# Mean nearest-neighbour distances across crystals of space group R3m that contain nitrogen

The table collects PET-OMat-S results from UPET 0.3.1 for the mean nearest-neighbour distances of 9 crystals of space group R3m that contain nitrogen. Only the mean atomic mass derives from the formula itself, not from the calculations.

```
crystal     mean atomic mass (u)  mean nearest-neighbour distance (Å)
Sc4GaN5                     32.0                                 2.07
B2SbN                       39.3                                 1.78
Al2Ga3P4N                   40.1                                 2.24
Sc2GaIn2N5                  45.9                                 2.25
AlGaAsN                     46.4                                 2.08
CoNi3N                      49.8                                 1.74
ZnSnN2                      53.0                                 2.06
AlIn3N4                     53.4                                 2.07
HfSiCN                      58.1                                 2.09
```

Knowing the mean atomic mass of a crystal here says little about its mean nearest-neighbour distance. The largest mean nearest-neighbour distance belongs to Sc2GaIn2N5, with 2.25 Å. At the other end, the mean nearest-neighbour distance of CoNi3N is smallest, with 1.74 Å.